### Computed distance to the site's neighbours, gap between filled and empty levels and change in volume per atom for sulfur-doped crystals

Calculations with r2SCAN, carried out in the unnamed code, provide the distance to the site's neighbours, gap between filled and empty levels and change in volume per atom of the 7 sulfur-doped crystals listed below.

```
crystal        crystal structure                     defect  mean distance to neighbours (Å)  gap between filled and empty levels (eV)  change in volume (%)
Zn5CdTe6                      Cm  S-doped, cell of 24 atoms                           2.4251                                     1.282                  −2.9
Pb4TeSe3                    Cmmm  S-doped, cell of 32 atoms                           3.0405                                     0.576                  −1.7
Ge3N4                       P31c  S-doped, cell of 28 atoms                           2.3439                                     0.450                   3.0
Ba3SrH6Se12N2                P-6  S-doped, cell of 24 atoms                           1.6532                                     0.329                  −0.7
Al2In2PN3                     Cm  S-doped, cell of 32 atoms                           2.3519                                     0.000                   4.2
Ge                      P6_3/mmc  S-doped, cell of 32 atoms                           2.5518                                     0.000                   1.1
B3P2N                     Cmc2_1  S-doped, cell of 48 atoms                           1.8967                                     0.000                   2.4
```

A tendency is apparent: where the change in volume per atom is larger, the gap between filled and empty levels is usually smaller. This does not hold for S-doped Ge3N4 and S-doped Ge. The change in volume per atom is 3.0 % for S-doped Ge3N4 and 1.1 % for S-doped Ge, whereas the gap between filled and empty levels is 0.450 eV for S-doped Ge3N4 and 0.000 eV for S-doped Ge, so that the gap between filled and empty levels of S-doped Ge3N4 is larger. A mean change in volume per atom of 2.2 % is obtained for the 4 crystals that contain nitrogen, against −1.2 % for all others. The largest change in volume per atom in the table belongs to S-doped Al2In2PN3 (4.2 %). The smallest belongs to S-doped Zn5CdTe6 (−2.9 %).